The table lists band gap and formation energy for 8 crystals of space group I4_1/amd that contain tungsten, calculated with PBE in VASP.

| crystal | band gap (eV) | formation energy (eV/atom) |
|---|---|---|
| MgWO4 | 4.50 | −2.337 |
| SrWO4 | 4.54 | −2.658 |
| TaW | 0.00 | −0.053 |
| WB | 0.00 | −0.368 |
| W2P | 0.00 | 0.455 |
| WPbO4 | 3.78 | −1.916 |
| NbW | 0.00 | −0.051 |
| CaWO4 | 4.33 | −2.631 |

In most cases a larger band gap comes with a lower formation energy. Not every pair follows this. For MgWO4 the band gap is 4.50 eV, for CaWO4 it is 4.33 eV, yet the formation energy of MgWO4, at −2.337 eV/atom, is higher than the −2.631 eV/atom of CaWO4.